A table of minimum optical phonon frequency, mean nearest-neighbour distance and maximum zone-centre phonon frequency without LO shift for crystals that contain oxygen

For 10 crystals that contain oxygen, the minimum optical phonon frequency, mean nearest-neighbour distance and maximum zone-centre phonon frequency without LO shift were calculated with SevenNet-0 using SevenNet, and the results are given below. The mean atomic mass was not calculated with the method above. It follows from the chemical formula.

```
crystal,structure,min. optical phonon at Γ (cm⁻¹),mean nearest-neighbour distance (Å),mean atomic mass (u),"max. phonon at Γ, no LO shift (cm⁻¹)"
TiSiO4,C222_1,26,1.6912,23,1141
MgTiO3,C2/c,119,1.8740,24,821
K2NbSbO6,Fm-3m,124,2.1881,39,775
LuScAl2O6,Pmma,-170,1.9441,37,764
NbPb2BiO6,P4/mmm,-240,2.2529,81,725
SrSc2ZrO6,R32,-243,2.0667,36,711
MgPdO2,Pmna,103,2.0296,41,562
La2LuYO6,P3m1,53,2.3367,64,552
Mg2Cu3O5,R3m,41,1.9705,32,505
Li2CoNiO4,P-3m1,-87,1.9855,24,494
```

Comparing the maximum zone-centre phonon frequency without LO shift with the minimum optical phonon frequency across the table reveals no clear pattern. K2NbSbO6 and LuScAl2O6 have nearly the same maximum zone-centre phonon frequency without LO shift (775 cm⁻¹ and 764 cm⁻¹) but clearly different minimum optical phonon frequencies (124 cm⁻¹ and -170 cm⁻¹). Imaginary phonon frequencies are given as negative values in the table. Their presence indicates that this form of the structure is not stable.